Exercise on elemental crystals: density and volume per atom

We start from 9 elemental crystals. For each of them the table gives the density and volume per atom, calculated at the LDA+SOC level with VASP.

```
crystal,structure,density (g/cm³),volume per atom (Å³)
Pd,fcc,12.48,14.16
Pb,fcc,11.85,29.04
Pb,bcc,11.84,29.06
Pb,diamond,8.59,40.07
Nb,Pm-3m,8.15,18.93
Cr,bcc,7.96,10.84
Ge,fcc,6.66,18.11
Ba,Pm-3m,4.22,54.05
Sc,fcc,3.32,22.48
```

The volume per atom ranges from 10.84 Å³ for Cr to 54.05 Å³ for Ba. Sorting the crystals by density does not bring any order into the volume per atom. A crystal's density is its mean atomic mass divided by its volume per atom. For masses in u and volumes in Å³, the conversion factor to g/cm³ is 1.6605.